Crystals that contain silver: density, volume per atom and formation energy

For 13 crystals that contain silver the density, volume per atom and formation energy were computed with optB88-vdW, using SIESTA 5.4.2, and the results are listed below. Unlike the other columns, the mean atomic mass does not depend on the calculations. It is given by the formula.

```
crystal              density (g/cm³)  volume per atom (Å³)  mean atomic mass (u)  formation energy (eV/atom)
LaAg (CsCl type)                7.49                 27.34                 123.4                     -0.2790
InAg (P4/mmm)                   8.58                 21.54                 111.3                      0.0428
InAg (R-3m)                     8.50                 21.75                 111.3                      0.0434
Ag3Sn (P6_3/mmc)                9.36                 19.61                 110.6                      0.0118
La2MgCdAg4 (P4/mmm)             7.51                 23.38                 105.8                     -0.2878
Ag4SbAs (P4mm)                  8.49                 20.48                 104.7                      0.1505
CuAg3 (P6_3/mmc)                9.77                 16.45                  96.8                      0.0813
Ag2B (Pnnm)                     8.13                 15.43                  75.5                      0.7925
AgBiO3 (R-3)                    7.97                 15.21                  73.0                     -0.6877
LiTa2AgS6 (Cmmm)                5.53                 20.09                  66.9                     -0.9900
Ca2CoAg (P4/mmm)                4.72                 21.71                  61.7                     -0.0163
LiTaNbAgO6 (C2)                 6.08                 13.24                  48.5                     -2.5391
AgH2N (P4_2/ncm)                5.49                  9.37                  31.0                      0.1027
```

Of all the entries, LaAg comes out with the largest volume per atom (27.34 Å³) and AgH2N with the smallest (9.37 Å³). Crystals with a larger volume per atom tend to have a higher mean atomic mass as well, though this is a tendency rather than a strict rule. The trend does not hold everywhere. Ca2CoAg has a larger volume per atom than Ag3Sn (21.71 Å³ vs. 19.61 Å³), and still its mean atomic mass (61.7 u) is lower than that of Ag3Sn (110.6 u). La2MgCdAg4 and InAg (P4/mmm) are another exception: La2MgCdAg4 has the larger volume per atom of the two (23.38 Å³ against 21.54 Å³), yet its mean atomic mass is lower, at 105.8 u compared with 111.3 u for InAg (P4/mmm). A similar volume per atom does not mean a similar mean atomic mass. InAg (P4/mmm) has 21.54 Å³ and Ca2CoAg has 21.71 Å³, yet the mean atomic masses are 111.3 u and 61.7 u.